For 9 crystals that contain cerium, the formation energy and maximum zone-centre phonon frequency without LO shift were calculated with LDA, using VASP, and are given in the following table. Unlike the other columns, the mean atomic mass is obtained from the formula and not from calculation.

```
crystal      structure  formation energy (eV/atom)  mean atomic mass (u)  max. phonon at Γ, no LO shift (cm⁻¹)
CeO2          fluorite                     -3.8384                 57.37                                445.56
CeO2          I4_1/amd                     -3.5791                 57.37                                483.20
CeTeO     half-Heusler                     -1.2810                 94.57                                192.55
Ce2ZrS6          P-3m1                     -1.7646                 62.65                                300.12
CeSeO     half-Heusler                     -1.9686                 78.36                                235.32
Ce3Ga       Cu3Au type                     -0.2029                122.52                                145.27
CeSO      half-Heusler                     -2.3707                 62.73                                333.70
Ce2ZrSe6         P-3m1                     -1.4067                 93.92                                212.06
CeO2            rutile                     -3.6184                 57.37                                653.63
```

Crystals with a higher maximum zone-centre phonon frequency without LO shift tend to have a lower mean atomic mass. An exception is CeSO compared with Ce2ZrS6. Although CeSO has the higher maximum zone-centre phonon frequency without LO shift, 333.70 cm⁻¹ against 300.12 cm⁻¹, its mean atomic mass of 62.73 u is higher than the 62.65 u of Ce2ZrS6.